### Table of degree of spin polarisation near the Fermi level and maximum atomic spin moment for crystals that contain iron

The table lists the degree of spin polarisation near the Fermi level and maximum atomic spin moment of 7 crystals that contain iron, calculated with PBEsol in SIESTA. Before these calculations, the structures had been relaxed with another method, PBE.

```
crystal,degree of spin polarisation (%),max. spin moment of an atom (μB)
Fe3Cu3Sn2 (P-6m2),2,2.5
Fe2NiSn (Ama2),33,2.5
FeO (P4_2/mmc),39,2.3
Fe5Pt (Cmmm),52,2.7
FeCoNi2 (P4/mmm),65,2.7
FeCoPd2 (P4/mmm),74,3.1
FeO (rock salt),100,3.6
```

In most cases, a crystal with a higher degree of spin polarisation near the Fermi level also has a larger maximum atomic spin moment. Against this tendency, FeO (P4_2/mmc) has a higher degree of spin polarisation near the Fermi level than Fe3Cu3Sn2 (39 % against 2 %) and still a smaller maximum atomic spin moment (2.3 μB against 2.5 μB). For the degree of spin polarisation near the Fermi level, the extremes are FeO (rock salt) at 100 % and Fe3Cu3Sn2 at 2 %.